For 7 crystals of space group Pm-3m that contain nitrogen, the lattice parameter a and Poisson's ratio were calculated with PBE using the unnamed plane-wave code, and the results are collected in the table.

```
crystal	a (Å)	Poisson's ratio
Zr3InN4	4.64	0.2978
ZrIn3N4	4.72	0.3251
Cr3InN4	4.35	0.2538
Hf4CN3	4.57	0.2300
Sc3HfN4	4.51	0.1897
Ti3InN4	4.38	0.2550
Hf3InN4	4.61	0.2897
```

Crystals with a larger lattice parameter a mostly had a higher Poisson's ratio as well. Against this tendency, Hf4CN3 had a larger lattice parameter a than Ti3InN4 (4.57 Å against 4.38 Å) but a Poisson's ratio that was lower (0.2300 against 0.2550). The tendency was also broken by Sc3HfN4 and Cr3InN4. At 4.51 Å, the lattice parameter a of Sc3HfN4 was larger than the 4.35 Å of Cr3InN4, but the Poisson's ratio of Sc3HfN4, at 0.1897, was lower than the 0.2538 found for Cr3InN4. The lattice parameter a ranged from 4.35 Å for Cr3InN4 to 4.72 Å for ZrIn3N4, so these two crystals had the smallest and the largest lattice parameter a in the set.